Each of the 17 films with (11-20) faces that contain phosphorus in this table comes with its electron affinity, ionisation energy and minimum direct gap, as calculated with HSEsol in VASP 6.6.1. The crystal structures were relaxed beforehand with PBEsol, a different method from the one used for these values.

| crystal | crystal structure | film | electron affinity (eV) | ionisation energy (eV) | minimum direct gap (eV) |
|---|---|---|---|---|---|
| AlIn2AsP2(11-20) | P3m1 | 4.1 Å | 3.5 | 5.963 | 2.7 |
| AlInP2(11-20) | R3m | 8.0 Å | 3.9 | 6.001 | 2.4 |
| Mg3P2(11-20) | P-3m1 | 10.3 Å | 3.3 | 4.787 | 1.5 |
| In3SbAsP(11-20) | P3m1 | 8.7 Å | 3.8 | 5.306 | 1.5 |
| Al2AsP(11-20) | R3m | 11.8 Å | 4.3 | 6.005 | 2.1 |
| AlIn2P2N(11-20) | P3m1 | 7.7 Å | 4.2 | 5.839 | 1.6 |
| In20As3P15N2(11-20) | – | 10 Å, N at the surface | 4.1 | 5.490 | 1.4 |
| AlGaPN(11-20) | P3m1 | 7.0 Å | 3.6 | 5.703 | 2.1 |
| Al2SbP(11-20) | P3m1 | 8.2 Å | 3.7 | 5.563 | 1.8 |
| Al4SbAs2P(11-20) | R3m | 10.2 Å | 4.5 | 5.453 | 1.4 |
| In20Sb2As3P15(11-20) | – | 10 Å, Sb at the surface | 4.0 | 5.441 | 1.6 |
| Al2InP3(11-20) | P3m1 | 5.9 Å | 4.9 | 6.054 | 1.3 |
| GaInBP3(11-20) | P3m1 | 5.6 Å | 4.8 | 5.408 | 0.7 |
| Ga3SbAsP(11-20) | P3m1 | 6.1 Å | 4.7 | 5.437 | 0.9 |
| In3As2P(11-20) | P3m1 | 8.5 Å | 3.8 | 5.475 | 1.6 |
| Al2InAsP2(11-20) | P3m1 | 6.0 Å | 4.8 | 5.913 | 1.2 |
| Ga2In2AsPN2(11-20) | – | 7 Å, P at the surface | 4.6 | 4.966 | 0.6 |

AlIn2AsP2(11-20) has the largest minimum direct gap in the table, at 2.7 eV, and Ga2In2AsPN2(11-20) the smallest, at 0.6 eV. Crystals with a larger electron affinity tend to have a smaller minimum direct gap, though not in every case.

Compare AlInP2(11-20) with Mg3P2(11-20). AlInP2(11-20) has a larger electron affinity, 3.9 eV against 3.3 eV, and still its minimum direct gap, at 2.4 eV, is larger than that of Mg3P2(11-20), at 1.5 eV. A further case involves Al2AsP(11-20) and In3SbAsP(11-20): although Al2AsP(11-20) has the larger electron affinity, 4.3 eV to the 3.8 eV of In3SbAsP(11-20), the minimum direct gap of Al2AsP(11-20) is larger, 2.1 eV against 1.5 eV. Among the 4 crystals that contain gallium, the mean minimum direct gap is 1.1 eV. The remaining crystals average 1.7 eV.